For 12 films with (11-20) faces, the table gives the minimum direct gap and electron affinity as calculated with PBE in VASP 6.6.1. Structural relaxation had been carried out separately, with PBEsol.

| crystal | crystal structure | film | minimum direct gap (eV) | electron affinity (eV) |
|---|---|---|---|---|
| HgTe(11-20) | wurtzite | 11.5 Å | 0.63 | 4.296 |
| Ge2Sn(11-20) | P3m1 | 8.5 Å, H-capped | 0.88 | 3.704 |
| Mg3P2(11-20) | P-3m1 | 12.4 Å | 0.96 | 3.328 |
| CaScTlN2(11-20) | R3m | 3.4 Å | 1.06 | 2.050 |
| HgSe(11-20) | wurtzite | 6.5 Å | 1.08 | 4.425 |
| Al2GaInP4(11-20) | R3m | 9.8 Å | 1.32 | 4.444 |
| AlInP2(11-20) | P3m1 | 6.0 Å | 1.41 | 4.429 |
| Al3AsP2(11-20) | P3m1 | 7.8 Å | 1.43 | 4.348 |
| Pb5TeSeS3(11-20) | R3m | 4.3 Å | 1.59 | 3.164 |
| AgBr(11-20) | wurtzite | 8.7 Å | 1.71 | 4.330 |
| Al3GaO6(11-20) | R-3 | 4.8 Å | 3.00 | 3.954 |
| Cs2BrCl(11-20) | R-3m | 7.5 Å | 3.73 | 1.484 |

No evident pattern links the electron affinity to the minimum direct gap among these crystals. No crystal in the table exceeds the minimum direct gap of Cs2BrCl(11-20) (3.73 eV), and none falls below that of HgTe(11-20) (0.63 eV).